Computed density and lattice parameter a of selected crystals with the cubic perovskite structure that contain oxygen

This table lists the density and lattice parameter a of 14 crystals with the cubic perovskite structure that contain oxygen, calculated with PET-OMat-S in UPET. The mean atomic mass is not a calculated result. It follows directly from the chemical formula.

```
crystal  density (g/cm³)   a (Å)  mean atomic mass (u)
KBiO3              6.228  4.2898                  59.2
CsTaO3             8.457  4.1417                  72.4
SmAuO3             9.334  4.1278                  79.1
SrSnO3             6.073  4.1122                  50.9
RbTaO3             7.761  4.0671                  62.9
KTaO3              6.817  4.0267                  53.6
MgSnO3             4.860  4.0262                  38.2
NaTaO3             6.638  3.9795                  50.4
LiTaO3             6.308  3.9599                  47.2
LaTiO3             6.285  3.9585                  47.0
CaRuO3             5.233  3.9153                  37.8
ScTiO3             4.099  3.8497                  28.2
YCrO3              5.503  3.8484                  37.8
TiZnO3             4.705  3.8465                  32.2
```

KBiO3 shows the largest lattice parameter a in the set, 4.2898 Å, while TiZnO3 shows the smallest, 3.8465 Å. In general, a larger lattice parameter a is accompanied by a higher mean atomic mass, with some exceptions. The tendency does not hold for KBiO3 and SmAuO3. Although the lattice parameter a of KBiO3 is larger (4.2898 Å compared with 4.1278 Å), its mean atomic mass, 59.2 u, is lower than that of SmAuO3, 79.1 u. A further exception concerns MgSnO3 and LiTaO3. MgSnO3 has the larger lattice parameter a (4.0262 Å against 3.9599 Å), yet its mean atomic mass is lower (38.2 u against 47.2 u). The series LiTaO3 3.9599 Å, NaTaO3 3.9795 Å, KTaO3 4.0267 Å, RbTaO3 4.0671 Å, CsTaO3 4.1417 Å shows the lattice parameter a increasing with each substitution further down the group. SmAuO3 and SrSnO3 have nearly the same lattice parameter a (4.1278 Å and 4.1122 Å) but clearly different values of the mean atomic mass (79.1 u and 50.9 u). Averaged over the 3 crystals that contain titanium, the lattice parameter a is 3.8849 Å, while the remaining crystals average 4.0450 Å.